# Density of states near the Fermi level and maximum atomic spin moment across point defects in crystals that contain cobalt

Take 6 point defects in crystals that contain cobalt. Their density of states near the Fermi level and maximum atomic spin moment, as listed below, were obtained from HSEsol calculations in the unnamed code. Before these calculations, the crystal structures had been relaxed. The method for that was r2SCAN.

```
crystal	crystal structure	defect	DOS within 0.4 eV of the Fermi level (states/eV per atom)	max. spin moment of an atom (μB)
MnCo2Si	Heusler	Ga-doped, cell of 32 atoms	0.321	3.459
AlFeCo2	Heusler	Ga-doped, cell of 32 atoms	0.420	3.163
Co	fcc	Cd-doped, cell of 27 atoms	0.310	2.045
In2CoAu2	P3m1	Ga-doped, cell of 30 atoms	0.246	2.007
TaAlCo2	Heusler	close pair of Ir dopants, cell of 32 atoms	0.147	1.470
Al6Co3NiRu2	Pmmm	Ga-doped, cell of 24 atoms	0.265	1.223
```

Now compare the density of states near the Fermi level with the maximum atomic spin moment. Crystals whose density of states near the Fermi level is higher mostly have a larger maximum atomic spin moment too. This is a tendency, not a strict rule. Compare Ga-doped AlFeCo2 with Ga-doped MnCo2Si. The density of states near the Fermi level is 0.420 states/eV per atom for Ga-doped AlFeCo2 and 0.321 states/eV per atom for Ga-doped MnCo2Si. The maximum atomic spin moment is 3.163 μB for Ga-doped AlFeCo2 and 3.459 μB for Ga-doped MnCo2Si. So here the trend breaks, since the maximum atomic spin moment of Ga-doped AlFeCo2 is smaller. In the table, Ga-doped AlFeCo2 has the highest density of states near the Fermi level. That value is 0.420 states/eV per atom. At the other end sits TaAlCo2 (close pair of Ir dopants), with 0.147 states/eV per atom.